A look at mean nearest-neighbour distance, minimum direct gap, ionisation energy and electron affinity in films with (10-10) faces

Here 18 films with (10-10) faces are set side by side by their mean nearest-neighbour distance, minimum direct gap, ionisation energy and electron affinity. Every value was computed with PBEsol using GPAW.

<table>
<tr><th>crystal</th><th>crystal structure</th><th>film</th><th>mean nearest-neighbour distance (Å)</th><th>minimum direct gap (eV)</th><th>ionisation energy (eV)</th><th>electron affinity (eV)</th></tr>
<tr><td>CdPb2SeS2(10-10)</td><td>P-3m1</td><td>7.1 Å</td><td>2.66</td><td>1.123</td><td>5.07</td><td>4.021</td></tr>
<tr><td>K2HgAs(10-10)</td><td>P6_3/mmc</td><td>9.0 Å</td><td>3.09</td><td>0.283</td><td>2.40</td><td>2.226</td></tr>
<tr><td>LiGaS2(10-10)</td><td>P-3m1</td><td>9.2 Å</td><td>2.45</td><td>1.642</td><td>6.27</td><td>4.764</td></tr>
<tr><td>CsICl2(10-10)</td><td>R-3m</td><td>5.4 Å</td><td>2.78</td><td>2.054</td><td>5.80</td><td>3.781</td></tr>
<tr><td>ZrSiC2(10-10)</td><td>P6_3mc</td><td>14.2 Å</td><td>1.94</td><td>0.381</td><td>3.24</td><td>3.001</td></tr>
<tr><td>AlF3(10-10)</td><td>R-3c</td><td>5.7 Å</td><td>1.71</td><td>6.003</td><td>9.88</td><td>3.875</td></tr>
<tr><td>CdS(10-10)</td><td>wurtzite</td><td>7.1 Å</td><td>2.45</td><td>1.572</td><td>5.92</td><td>4.348</td></tr>
<tr><td>LuF3(10-10)</td><td>P-3m1</td><td>13.4 Å</td><td>2.17</td><td>6.603</td><td>8.75</td><td>2.155</td></tr>
<tr><td>GaSb(10-10)</td><td>wurtzite</td><td>11.2 Å</td><td>2.62</td><td>0.631</td><td>4.51</td><td>4.104</td></tr>
<tr><td>MgTe(10-10)</td><td>wurtzite</td><td>15.8 Å</td><td>2.75</td><td>2.413</td><td>5.89</td><td>3.475</td></tr>
<tr><td>AlN(10-10)</td><td>wurtzite</td><td>10.8 Å</td><td>1.85</td><td>2.775</td><td>5.72</td><td>3.030</td></tr>
<tr><td>CdSe(10-10)</td><td>wurtzite</td><td>14.9 Å</td><td>2.59</td><td>0.993</td><td>5.68</td><td>4.690</td></tr>
<tr><td>TaSiC2(10-10)</td><td>P6_3mc</td><td>5.5 Å</td><td>1.92</td><td>0.278</td><td>5.18</td><td>4.992</td></tr>
<tr><td>AlGa3In2As6(10-10)</td><td>P31m</td><td>18.4 Å</td><td>2.48</td><td>0.708</td><td>4.88</td><td>4.176</td></tr>
<tr><td>BaP2C(10-10)</td><td>R-3m</td><td>6.0 Å</td><td>1.96</td><td>0.452</td><td>3.67</td><td>3.501</td></tr>
<tr><td>Zn3TeSe2(10-10)</td><td>–</td><td>10 Å, Te at the surface</td><td>2.44</td><td>1.100</td><td>4.85</td><td>3.751</td></tr>
<tr><td>Na3Bi(10-10)</td><td>P6_3/mmc</td><td>4.7 Å</td><td>2.91</td><td>0.229</td><td>2.76</td><td>2.531</td></tr>
<tr><td>In3Sb2As(10-10)</td><td>–</td><td>12 Å, As at the surface</td><td>2.71</td><td>0.513</td><td>4.82</td><td>4.307</td></tr>
</table>

As a rule, crystals with a larger minimum direct gap here also have a higher ionisation energy, though the pattern is not without exceptions. GaSb(10-10) and TaSiC2(10-10) go against the tendency: GaSb(10-10) has the larger minimum direct gap of the two (0.631 eV against 0.278 eV), while its ionisation energy is lower (4.51 eV against 5.18 eV). The 3 crystals in the table that contain aluminium have a mean minimum direct gap of 3.162 eV, compared with 1.351 eV for the rest.